### Computed density of states near the Fermi level, mean nearest-neighbour distance and Fermi velocity of selected elemental crystals

The table lists the density of states near the Fermi level, mean nearest-neighbour distance and Fermi velocity of 12 elemental crystals, calculated with revPBE in ABINIT.

```
crystal	structure	DOS within 0.2 eV of the Fermi level (states/eV per atom)	mean nearest-neighbour distance (Å)	mean Fermi velocity (×10⁵ m/s)
Sr	bcc	1.5	4.2043	2.7
Y	hcp	2.0	3.5761	2.8
Sc	hcp	2.1	3.2536	2.2
Cd	hcp	0.4	3.1118	11.2
Li	fcc	0.5	3.1024	8.1
Ta	fcc	1.2	2.9979	5.5
Ta	bcc	1.4	2.8866	5.8
Nb	hcp	1.4	2.8847	4.6
Al	hcp	0.4	2.8379	14.7
Pt	fcc	1.9	2.8197	4.0
As	Pm-3m	0.4	2.7468	15.6
Si	Pm-3m	0.4	2.5405	13.2
```

On the whole, the Fermi velocity is lower where the mean nearest-neighbour distance is larger, although the tendency is not strict. The tendency does not hold for Cd compared with Pt. With mean nearest-neighbour distance values of 3.1118 Å and 2.8197 Å, their Fermi velocities are 11.2 ×10⁵ m/s and 4.0 ×10⁵ m/s, so the Fermi velocity of Cd is higher. Nearly equal values of the mean nearest-neighbour distance are found for Al and Pt (2.8379 Å, 2.8197 Å), but the Fermi velocity is clearly different (14.7 ×10⁵ m/s against 4.0 ×10⁵ m/s).